# Mean nearest-neighbour distance and lattice parameter b of crystals of space group P2/m that contain selenium

Collected here are 13 crystals of space group P2/m that contain selenium together with their mean nearest-neighbour distance and lattice parameter b, as calculated in SIESTA 5.4.2 with vdW-DF-cx. Only the mean atomic mass is not a calculated result. It is obtained from the formula.

```
crystal	mean nearest-neighbour distance (Å)	mean atomic mass (u)	b (Å)
Cd8SeS7	2.7062	75.17	3.851
SnSeS	2.6680	76.58	3.796
Sn8SeS7	2.9078	78.32	4.129
ZrTiSn2Se8	2.6679	84.02	3.757
CaY2Te2Se2	2.8913	90.15	4.259
TiPtSe4	2.5604	93.14	3.658
VPtSe4	2.5295	93.65	3.595
HfSeS	2.5809	96.51	3.661
HfTaSe4	2.6279	112.55	3.599
HfPtSe4	2.5911	114.91	3.746
TaPtSe4	2.5760	115.32	3.644
PtWSe4	2.5487	115.80	3.545
HfTeSe	2.7364	128.35	3.804
```

The mean nearest-neighbour distance and the lattice parameter b largely go together: a larger mean nearest-neighbour distance usually comes with a larger lattice parameter b. One exception is HfTaSe4, which has a larger mean nearest-neighbour distance than TiPtSe4 (2.6279 Å against 2.5604 Å) but a smaller lattice parameter b (3.599 Å against 3.658 Å). The mean nearest-neighbour distance ranges from 2.5295 Å for VPtSe4 up to 2.9078 Å for Sn8SeS7.